The volume per atom and minimum direct gap of 9 crystals that contain tantalum appear in the table that follows. They come from calculations with WC, carried out in Quantum ESPRESSO. The mean atomic mass is simply worked out from the formula, and so stands apart from the calculated values.

```
crystal	structure	mean atomic mass (u)	volume per atom (Å³)	minimum direct gap (eV)
Rb2TaNbO6	Fm-3m	54.08	13.041	1.7
Na2TaNbO6	R-3	41.58	11.932	2.3
Cs2TaNbO6	Fm-3m	63.57	13.742	1.5
TaNbAg2O6	R-3	58.56	11.996	1.5
Na2TaNbO6	Fm-3m	41.58	12.280	1.9
LiTaO3	R3c	47.18	10.558	3.7
LiTaO3	Cmcm	47.18	14.023	3.7
K2TaNbO6	Fm-3m	44.80	12.663	1.8
LiTaTe2	P6_3/mmc	110.77	22.098	1.0
```

Consider the crystals that differ only in one element taken from the same group: Na2TaNbO6 (Fm-3m) 1.9 eV, K2TaNbO6 1.8 eV, Rb2TaNbO6 1.7 eV, Cs2TaNbO6 1.5 eV. The minimum direct gap drops at each step down the group. The minimum direct gap and the mean atomic mass broadly move in opposite directions: the crystals with a larger minimum direct gap are, for the most part, those with a lower mean atomic mass. Compare LiTaO3 (R3c) with Na2TaNbO6 (Fm-3m): LiTaO3 (R3c) has the larger minimum direct gap, 3.7 eV as against 1.9 eV, and yet its mean atomic mass (47.18 u) is higher than that of Na2TaNbO6 (Fm-3m) (41.58 u). Taking the 6 crystals that contain niobium on their own, we find a mean minimum direct gap of 1.8 eV. For the remainder the mean is 2.8 eV.